# Crystals of three elements: formation energy and mean nearest-neighbour distance

The table lists the formation energy and mean nearest-neighbour distance of 10 crystals of three elements, calculated with PBE in GPAW.

```
crystal,formation energy (eV/atom),mean nearest-neighbour distance (Å)
Al2InP3 (Cmc2_1),-0.51,2.413
TaWMo2 (Heusler),-0.13,2.769
AlAuO2 (P6_3/mmc),-1.83,1.997
Nb2As3P (C2/m),-0.58,2.591
Cd5Pb3Te8 (Cm),-0.36,2.891
SnSiO4 (F-43m),-1.93,1.678
LaRu2Si2 (I4/mmm),-0.85,2.573
CeNi4Ge (Cmmm),-0.49,2.509
Hf3Ta5Si8 (Pm),-0.54,2.533
TaNb2C3 (P-3m1),-0.65,2.233
```

The formation energy and the mean nearest-neighbour distance mostly increase together across the table. Compare Al2InP3 and LaRu2Si2. The formation energy of Al2InP3 is higher, −0.51 eV/atom against −0.85 eV/atom, yet its mean nearest-neighbour distance of 2.413 Å is smaller than the 2.573 Å of LaRu2Si2.